We calculated the degree of spin polarisation near the Fermi level, density of states near the Fermi level and net spin moment per atom of 9 crystals that contain tellurium using r2SCAN as implemented in VASP, and the results are collected in the following table. All calculations were carried out on structures that had been relaxed beforehand using PBEsol.

| crystal | structure | degree of spin polarisation (%) | DOS within 0.2 eV of the Fermi level (states/eV per atom) | net moment per atom (μB) |
|---|---|---|---|---|
| ZrVTe8 | P422 | 12.7 | 0.225 | 0.118 |
| MnCr2Te4 | C2/m | 63.3 | 0.303 | 0.182 |
| VBiTe4 | C2/m | 32.3 | 0.734 | 0.254 |
| TiMoTe4 | P4/mmm | 33.4 | 0.489 | 0.508 |
| NbCrTe4 | Cmmm | 42.2 | 0.432 | 0.517 |
| BaCrTeS | Pmm2 | 100.0 | 0.252 | 1.000 |
| CrFeTe2 | P-3m1 | 77.2 | 0.409 | 1.012 |
| Fe2TeSe | P-6m2 | 43.1 | 0.812 | 1.177 |
| Mn4PbTe4Se | R3m | 65.9 | 0.148 | 1.996 |

A larger net spin moment per atom is mostly found in crystals whose degree of spin polarisation near the Fermi level is also higher. For MnCr2Te4 and TiMoTe4 the tendency does not hold. With 63.3 %, the degree of spin polarisation near the Fermi level of MnCr2Te4 is higher than the 33.4 % of TiMoTe4, yet its net spin moment per atom, 0.182 μB, is smaller than 0.508 μB. Among the crystals in the table, Mn4PbTe4Se has the largest net spin moment per atom (1.996 μB), whereas ZrVTe8 has the smallest (0.118 μB).